# Electron affinity and minimum direct gap for a set of films that contain magnesium

For 12 films that contain magnesium, electron affinity and minimum direct gap were computed at the HSE06 level using VASP 6.6.1 and are summarized in the table. Input structures were relaxed with r2SCAN in a separate step.

| crystal | crystal structure | film | electron affinity (eV) | minimum direct gap (eV) |
|---|---|---|---|---|
| MgCd3O4(010) | Amm2 | 8.6 Å | 4.22 | 1.935 |
| MgCdAsCl(11-20) | P3m1 | 4.4 Å | 3.71 | 2.329 |
| MgScGa(110) | half-Heusler | 9.0 Å | 3.70 | 0.467 |
| MgS2(11-20) | R-3m | 21.9 Å | 3.63 | 2.259 |
| Mg2SeS(11-20) | – | 8 Å, S at the surface | 2.90 | 4.072 |
| Mg2Cd3Te5(11-20) | R3m | 6.9 Å | 3.36 | 2.584 |
| MgScGaO4(11-20) | R3m | 6.6 Å | 2.15 | 4.741 |
| Mg2Si(311) | antifluorite | 11.4 Å | 3.42 | 0.454 |
| MgGeP2(010) | Pna2_1 | 4.1 Å | 3.92 | 2.329 |
| MgZn2CdS4(010) | Cm | 5.9 Å | 3.16 | 3.656 |
| Mg2Zn2CdTe5(010) | Imm2 | 8.9 Å | 3.24 | 2.728 |
| MgZnCd3Te5(11-20) | R3m | 6.8 Å | 3.39 | 2.461 |

In most cases the electron affinity is smaller where the minimum direct gap is larger. For MgGeP2(010) and Mg2Si(311) the trend does not hold: MgGeP2(010) has the larger minimum direct gap (2.329 eV, 0.454 eV for Mg2Si(311)), and its electron affinity of 3.92 eV is larger than the 3.42 eV of Mg2Si(311). The electron affinity of MgCd3O4(010), 4.22 eV, is the maximum of the set. The minimum, 2.15 eV, belongs to MgScGaO4(11-20).